The entries in the table are the elastic constant C44, volume per atom and elastic constant C12 of 11 crystals of three elements, computed with PET-OMat-S in UPET 0.3.1.

```
crystal      structure  C44 (GPa)  volume per atom (Å³)  C12 (GPa)
Cd4HgTe5           I-4       18.3                 36.50         25
CuAuSb          P4/nmm       26.2                 19.11         61
Ge2Pb3C          I-4m2       27.7                 28.34         36
Si4Ge5Pb           R3m       30.5                 23.87         29
Ga2TlAs3         I-4m2       37.1                 26.38         24
Mg2ZnAs2         P-4m2       39.2                 20.12         26
CuPd3Sn4         P-3m1       47.4                 20.37         80
NbFeBi    half-Heusler       47.5                 18.84         92
MgGeN2            P3m1       57.5                 12.34         90
LaOs3Sn2        P6/mmm       70.8                 20.36        134
TaAl2Co         P4/mmm      103.7                 14.48        133
```

If the crystals are compared in pairs, the one with the higher elastic constant C44 mostly has the higher elastic constant C12 too. Ga2TlAs3 and CuAuSb go against this trend. Ga2TlAs3 has the higher elastic constant C44 of the two (37.1 GPa against 26.2 GPa), yet its elastic constant C12, 24 GPa, is lower than that of CuAuSb, 61 GPa. A further exception is found for Mg2ZnAs2 and Ge2Pb3C. The elastic constant C44 of Mg2ZnAs2 is higher (39.2 GPa against 27.7 GPa), yet its elastic constant C12 is lower (26 GPa against 36 GPa).